I calculated the density and volume per atom of 12 crystals of three elements with SevenNet-0, using SevenNet 0.13.0, and put the results in the table below. The mean atomic mass column comes straight from the chemical formula, not from the calculations.

```
crystal   structure  density (g/cm³)  mean atomic mass (u)  volume per atom (Å³)
W3Mo2C5          Cm            12.67                  80.3                 10.53
TaNbC2         R-3m            10.90                  74.5                 11.34
Nb2CO         P-6m2             7.76                  53.5                 11.44
TaAl4C4       P-3m1             5.38                  37.4                 11.56
Fe6SiGe      P4/mmm             7.71                  54.5                 11.74
HfTiO4   P2_12_12_1             6.61                  48.4                 12.16
LuInO3          R-3             8.31                  67.6                 13.51
V6GaGe         Pm-3             6.82                  56.0                 13.63
Mg3SbN        Pm-3m             4.11                  41.7                 16.84
InAg3O2        R-3m             7.05                  78.4                 18.48
Ga2AsP         P3m1             4.58                  61.3                 22.24
Zn4TeS3          Cm             4.48                  60.7                 22.47
```

I see a tendency for a larger volume per atom to come with a lower density, with a few entries that don't follow it. One case that doesn't fit is LuInO3 compared with TaAl4C4. The volume per atom of LuInO3 is 13.51 Å³ and that of TaAl4C4 is 11.56 Å³, but the density of LuInO3 (8.31 g/cm³) is higher than the 5.38 g/cm³ of TaAl4C4. Its larger volume per atom would make LuInO3 less dense than TaAl4C4, but the heavier atoms reverse that: 67.6 u on average for LuInO3, against 37.4 u for TaAl4C4. Another exception is InAg3O2: its volume per atom is larger than that of HfTiO4 (18.48 Å³ against 12.16 Å³), yet its density is higher (7.05 g/cm³ against 6.61 g/cm³). The mean atomic mass explains it. For InAg3O2 it is 78.4 u, compared with 48.4 u for HfTiO4, and that more than makes up for the larger volume per atom of InAg3O2. The volume per atom of TaNbC2 (11.34 Å³) is very close to that of TaAl4C4 (11.56 Å³). Their density is not: I get 10.90 g/cm³ and 5.38 g/cm³.